### Formation energy and maximum atomic spin moment of crystals that contain silver

I ran 13 crystals that contain silver through VASP at the PBE+U level. The table gives their formation energy and maximum atomic spin moment. The mean atomic mass only depends on the formula. It isn't one of the calculated values.

\begin{tabular}{lrrrr}
\hline
crystal & structure & formation energy (eV/atom) & max. spin moment of an atom (μB) & mean atomic mass (u) \\
\hline
Li3Cr2AgO6 & C2/m & -1.90 & 2.24 & 27.39 \\
Ca2V3Ag2O10 & I4/mmm & -2.24 & 0.46 & 35.81 \\
K3MnAg2F9 & P4/mmm & -2.45 & 4.43 & 37.26 \\
YV4Ag3O12 & C2/m & -2.06 & 1.01 & 40.41 \\
Mn2InAgO6 & C2/c & -1.56 & 3.81 & 42.86 \\
BaMn2AgF7 & Imma & -2.98 & 4.68 & 44.37 \\
MnCr3Ag4O8 & C2/m & -1.62 & 3.93 & 48.15 \\
Ba2Fe3AgO6 & Fmmm & -1.82 & 3.70 & 53.84 \\
MnTlAg2F7 & Imma & -2.04 & 4.61 & 55.28 \\
La4VAgO8 & Cmmm & -3.01 & 1.82 & 60.17 \\
Eu6Ag6As17 & I-43m & -0.44 & 6.73 & 97.68 \\
EuInAg5 & Pnma & -0.20 & 6.74 & 115.16 \\
Gd2InAg2 & P4/mbm & -0.36 & 7.01 & 129.01 \\
\hline
\end{tabular}

There is a rough trend. A larger maximum atomic spin moment mostly comes with a higher mean atomic mass. It doesn't hold for every pair. K3MnAg2F9 has a maximum atomic spin moment of 4.43 μB and La4VAgO8 one of 1.82 μB. Still, the mean atomic mass of K3MnAg2F9 (37.26 u) is lower than that of La4VAgO8 (60.17 u). The mean maximum atomic spin moment is 1.10 μB for the 3 crystals that contain vanadium. For all others it is 4.79 μB. Of all these crystals, Gd2InAg2 has the largest maximum atomic spin moment and Ca2V3Ag2O10 the smallest. The values are 7.01 μB and 0.46 μB.